**Elastic constant C11, elastic constant C13, shear modulus and volume per atom in a set of crystals of space group I4/mmm**

This table gives calculated values of the elastic constant C11, elastic constant C13, shear modulus and volume per atom for 11 crystals of space group I4/mmm, with every calculation done in UPET at the PET-OMAD-S level.

```
crystal     C11 (GPa)  C13 (GPa)  shear modulus (GPa)  volume per atom (Å³)
Sr2Hg           43.28      12.13                   14                37.085
SrCu2Se2       117.05      44.66                   24                19.391
HfTa2Nb2N5     488.24     118.88                  134                10.690
CaRu2Ge2       183.61      84.50                   51                17.679
Ta3NbC4        632.21     131.25                  149                10.962
Ba2Sb           40.33      15.81                   14                41.226
In2AuSn2        70.71      48.81                   10                23.886
SrZn2Ag2        87.15      57.36                   15                20.818
CaNi2P2        237.02      76.72                   75                13.834
TaNb2P3        259.66      84.94                   49                16.020
V4W3           326.02     163.77                   53                14.127
```

In most cases, the crystals with a higher elastic constant C11 are also the ones whose elastic constant C13 is higher, so the two properties tend to rise together. When Sr2Hg and Ba2Sb are compared, the tendency is reversed: Sr2Hg has the higher elastic constant C11, 43.28 GPa against 40.33 GPa, yet its elastic constant C13 is lower, 12.13 GPa against 15.81 GPa. At 163.77 GPa, the elastic constant C13 of V4W3 is the highest in the table, whereas Sr2Hg has the lowest elastic constant C13, with 12.13 GPa. The 3 crystals that contain strontium have a mean elastic constant C13 of 38.05 GPa, compared with 90.58 GPa for the rest.